# Computed volumes per atom of crystals of space group C2/m

We calculated volumes per atom for 13 crystals of space group C2/m. The method was r2SCAN+rVV10. The program was VASP. The results are listed below. The mean atomic mass is not a result of the calculations. It follows from the formula.

| crystal | volume per atom (Å³) | mean atomic mass (u) |
|---|---|---|
| ZrMo5N6 | 10.38 | 55 |
| MnPS4 | 20.59 | 36 |
| VPt2S6 | 18.35 | 70 |
| Co3PdPt2O6 | 10.19 | 64 |
| VPt2Te6 | 25.81 | 134 |
| Se | 22.55 | 79 |
| Ti2TaSe6 | 22.20 | 83 |
| FeCo2Ni | 10.88 | 58 |
| VPt2Se6 | 20.96 | 102 |
| PtMoSe4 | 21.40 | 101 |
| HfTiSe4 | 23.73 | 90 |
| SnBiSbTe4 | 33.45 | 137 |
| FePS3 | 19.32 | 37 |

The volume per atom ranges from 10.19 Å³ for Co3PdPt2O6 to 33.45 Å³ for SnBiSbTe4. The volumes per atom mostly follow the mean atomic masses. A crystal with a higher mean atomic mass usually has a larger volume per atom. Co3PdPt2O6 and MnPS4 run against this tendency. The mean atomic mass of Co3PdPt2O6 is higher, at 64 u against 36 u. Yet its volume per atom is smaller, at 10.19 Å³ against 20.59 Å³. A further case runs against the tendency. For VPt2Se6, the mean atomic mass is 102 u, and for Se it is 79 u. The volume per atom of VPt2Se6 is smaller, at 20.96 Å³ compared to 22.55 Å³ for Se. The series VPt2S6 18.35 Å³, VPt2Se6 20.96 Å³, VPt2Te6 25.81 Å³ replaces one element by the next one down its group. Each step raises the volume per atom.